The minimum direct gap, mean nearest-neighbour distance and density of the 14 crystals that contain indium in the following table are calculated values, obtained with PBE+D4 as implemented in VASP. Unlike the other columns, the mean atomic mass is derived from the formula rather than calculated.

```
crystal       structure  minimum direct gap (eV)  mean nearest-neighbour distance (Å)  density (g/cm³)  mean atomic mass (u)
Ga3InN4            P3m1                     0.68                                 1.97             6.35                    48
AlGaIn2O6         P-6m2                     2.09                                 1.97             6.16                    42
AlIn2N3          Cmc2_1                     0.69                                 1.98             6.04                    50
GaInN2            P-4m2                     0.30                                 2.02             6.57                    53
Al5InN6           P-3m1                     3.29                                 2.06             5.17                    28
AlIn2P3            P3m1                     1.24                                 2.45             4.09                    58
Ga3InSe2S2         P3m1                     0.94                                 2.45             4.73                    68
AlGaIn2As4         Pmm2                     0.28                                 2.51             5.10                    78
AlIn2As3           Imm2                     0.33                                 2.52             5.05                    80
InP         zinc blende                     0.63                                 2.55             4.74                    73
GaInSe2             R3m                     0.32                                 2.57             5.35                    86
AlInSbAs           Pmm2                     0.22                                 2.58             4.93                    85
InSe              P-6m2                     0.27                                 2.66             5.51                    97
AlIn2Sb3           P3m1                     0.15                                 2.74             5.23                   104
```

Among the entries, Al5InN6 has the largest minimum direct gap at 3.29 eV, while AlIn2Sb3 has the smallest, at 0.15 eV. There is a general tendency for the mean atomic mass to be lower in crystals whose minimum direct gap is larger. This is not without exceptions. AlIn2P3, whose minimum direct gap of 1.24 eV is larger than that of Ga3InN4 (0.68 eV), has a mean atomic mass of 58 u, which is higher than the 48 u of Ga3InN4.